Calculated band gap, electron affinity and ionisation energy of films with (001) faces that contain oxygen

For 10 films with (001) faces that contain oxygen, the band gap, electron affinity and ionisation energy were calculated with HSE06@PBE in GPAW 26.7.0, and the results are collected in the table. The geometries come from an earlier relaxation with LDA.

| crystal | crystal structure | film | band gap (eV) | electron affinity (eV) | ionisation energy (eV) |
|---|---|---|---|---|---|
| AlGaO3(001) | C2/m | 22.0 Å | 3.49 | 4.66 | 8.14 |
| Ta2O5(001) | C2/m | 3.4 Å | 2.82 | 3.62 | 6.43 |
| SiO2(001) | P4_32_12 | 12.0 Å | 5.75 | 3.53 | 9.28 |
| WPbO4(001) | I4_1/a | 8.7 Å | 4.00 | 3.34 | 7.34 |
| MgSiO3(001) | Pnma | 7.1 Å | 5.29 | 2.73 | 8.02 |
| ZrHfO4(001) | P2_1/c | 5.3 Å | 5.36 | 2.55 | 7.91 |
| MgCdO2(001) | – | 8 Å, Cd at the surface | 1.53 | 2.42 | 3.95 |
| Mg4ZnO5(001) | Immm | 22.1 Å | 3.64 | 2.27 | 5.91 |
| ZrSO(001) | P2_13 | 8.5 Å | 3.25 | 2.17 | 5.42 |
| MgO(001) | rock salt | 4.2 Å | 4.98 | 1.53 | 6.51 |

There is a tendency for a larger band gap to go with a higher ionisation energy. The trend does not hold everywhere. Compared with AlGaO3(001), MgO(001) has a larger band gap (4.98 eV against 3.49 eV), but its ionisation energy is lower (6.51 eV against 8.14 eV).